The table below gives the density, mean nearest-neighbour distance and band gap of 12 crystals of space group C2/c, all calculated with rev-vdW-DF2 in VASP.

| crystal | density (g/cm³) | mean nearest-neighbour distance (Å) | band gap (eV) |
|---|---|---|---|
| VSe4 | 5.364 | 2.4187 | 0.00 |
| VTe4 | 6.578 | 2.7372 | 0.00 |
| RuS4 | 3.549 | 2.0966 | 0.00 |
| MnIrBr6 | 5.630 | 2.4770 | 0.00 |
| PdBr2 | 5.450 | 2.4586 | 0.47 |
| PdCl2 | 4.243 | 2.3202 | 0.68 |
| VS4 | 2.909 | 2.1089 | 0.81 |
| PdSe2O5 | 4.940 | 1.7734 | 0.82 |
| VO4 | 3.264 | 1.5577 | 1.28 |
| GeH4 | 1.935 | 1.3082 | 1.50 |
| OsO4 | 5.346 | 1.7249 | 3.08 |
| FeC5O5 | 1.953 | 1.2156 | 3.45 |

- Crystals with a larger mean nearest-neighbour distance tend to have a smaller band gap, although the relation is not strict.
- Compared with RuS4, PdBr2 has the larger mean nearest-neighbour distance (2.4586 Å against 2.0966 Å) and yet the larger band gap (0.47 eV against 0.00 eV).
- Splitting the table gives a mean band gap of 2.16 eV for the 4 crystals that contain oxygen and of 0.43 eV for all others.